### Calculated electron affinity and band gap of films that contain selenium

Calculations with optB88-vdW in VASP provided the electron affinity and band gap of 8 films that contain selenium, which are summarized in the table below. The crystal structures used here had been relaxed beforehand with PBEsol.

| crystal | crystal structure | film | electron affinity (eV) | band gap (eV) |
|---|---|---|---|---|
| Os3Te2Se4(001) | – | 9 Å, Te at the surface | 4.5 | 0.232 |
| OsSe2(001) | – | 9 Å, Se at the surface | 4.7 | 0.281 |
| GeSnTeSe(010) | R3m | 6.3 Å | 4.4 | 0.354 |
| Ge5Te2Se2S(010) | Cm | 8.0 Å | 4.3 | 0.716 |
| CdSe(10-10) | wurtzite | 18.7 Å | 5.0 | 0.892 |
| Pb2SeS(110) | P4/mmm | 12.0 Å | 3.6 | 0.973 |
| MgPbSeS(11-20) | R3m | 8.0 Å | 3.5 | 1.766 |
| K2SeBr2O5(11-20) | – | 12 Å, Se at the surface | 3.8 | 2.260 |

Of all entries, MgPbSeS(11-20) shows the smallest electron affinity, 3.5 eV, and CdSe(10-10) the largest, 5.0 eV. When the crystals are compared pairwise, the one with the larger electron affinity mostly has the smaller band gap. Not every pair follows the rule. For CdSe(10-10) the electron affinity is 5.0 eV and for Os3Te2Se4(001) it is 4.5 eV, yet the band gap of CdSe(10-10) (0.892 eV) is larger than that of Os3Te2Se4(001) (0.232 eV). Among the entries, 3 contain sulfur. Their mean electron affinity is 3.8 eV, compared with 4.5 eV for the rest.